Results for crystals of three elements: mean nearest-neighbour distance, bulk modulus and Young's modulus

Calculations with PBEsol in the unnamed code provided the mean nearest-neighbour distance, bulk modulus and Young's modulus of the 15 crystals of three elements collected in the following table. The mean atomic mass given in the table is not a result of the calculations. It follows directly from the chemical formula.

```json
[
  {"crystal": "BeInN", "structure": "Cmce", "mean nearest-neighbour distance (Å)": 1.879, "mean atomic mass (u)": 45.9, "bulk modulus (GPa)": 81.59, "Young's modulus (GPa)": 127},
  {"crystal": "TiVO4", "structure": "I-4m2", "mean nearest-neighbour distance (Å)": 1.908, "mean atomic mass (u)": 27.1, "bulk modulus (GPa)": 182.47, "Young's modulus (GPa)": 128},
  {"crystal": "In2SiF6", "structure": "Fm-3m", "mean nearest-neighbour distance (Å)": 1.994, "mean atomic mass (u)": 41.3, "bulk modulus (GPa)": 23.69, "Young's modulus (GPa)": 11},
  {"crystal": "TaV3C4", "structure": "Pm-3m", "mean nearest-neighbour distance (Å)": 2.111, "mean atomic mass (u)": 47.7, "bulk modulus (GPa)": 325.85, "Young's modulus (GPa)": 557},
  {"crystal": "Zr2Ta5C7", "structure": "C2/m", "mean nearest-neighbour distance (Å)": 2.224, "mean atomic mass (u)": 83.7, "bulk modulus (GPa)": 312.46, "Young's modulus (GPa)": 533},
  {"crystal": "In4PN3", "structure": "P-43m", "mean nearest-neighbour distance (Å)": 2.232, "mean atomic mass (u)": 66.5, "bulk modulus (GPa)": 109.86, "Young's modulus (GPa)": 111},
  {"crystal": "Sc3AgN", "structure": "Pm-3m", "mean nearest-neighbour distance (Å)": 2.372, "mean atomic mass (u)": 51.3, "bulk modulus (GPa)": 114.62, "Young's modulus (GPa)": 113},
  {"crystal": "AlAgS2", "structure": "P3m1", "mean nearest-neighbour distance (Å)": 2.397, "mean atomic mass (u)": 49.7, "bulk modulus (GPa)": 87.98, "Young's modulus (GPa)": 94},
  {"crystal": "PdPtSi2", "structure": "Pmn2_1", "mean nearest-neighbour distance (Å)": 2.422, "mean atomic mass (u)": 89.4, "bulk modulus (GPa)": 184.10, "Young's modulus (GPa)": 199},
  {"crystal": "Re2SiGe", "structure": "P2_1", "mean nearest-neighbour distance (Å)": 2.422, "mean atomic mass (u)": 118.3, "bulk modulus (GPa)": 250.40, "Young's modulus (GPa)": 251},
  {"crystal": "ZnNi2Si", "structure": "Heusler", "mean nearest-neighbour distance (Å)": 2.433, "mean atomic mass (u)": 52.7, "bulk modulus (GPa)": 198.95, "Young's modulus (GPa)": 137},
  {"crystal": "GaInAs2", "structure": "R3m", "mean nearest-neighbour distance (Å)": 2.498, "mean atomic mass (u)": 83.6, "bulk modulus (GPa)": 60.44, "Young's modulus (GPa)": 82},
  {"crystal": "Fe2NiSn", "structure": "F-43m", "mean nearest-neighbour distance (Å)": 2.567, "mean atomic mass (u)": 72.3, "bulk modulus (GPa)": 170.90, "Young's modulus (GPa)": 136},
  {"crystal": "K4Se5S", "structure": "Cm", "mean nearest-neighbour distance (Å)": 2.690, "mean atomic mass (u)": 58.3, "bulk modulus (GPa)": 17.79, "Young's modulus (GPa)": 26},
  {"crystal": "Co2SnPb3", "structure": "Fmm2", "mean nearest-neighbour distance (Å)": 2.768, "mean atomic mass (u)": 143.0, "bulk modulus (GPa)": 94.79, "Young's modulus (GPa)": 108}
]
```

The Young's modulus ranges from 11 GPa for In2SiF6 to 557 GPa for TaV3C4. Crystals with a higher bulk modulus generally have a higher Young's modulus as well, although the relation is not strict. In4PN3 and BeInN do not follow the tendency. The bulk modulus is 109.86 GPa for In4PN3 and 81.59 GPa for BeInN, so higher for In4PN3, while the Young's modulus of In4PN3 (111 GPa) is lower than that of BeInN (127 GPa).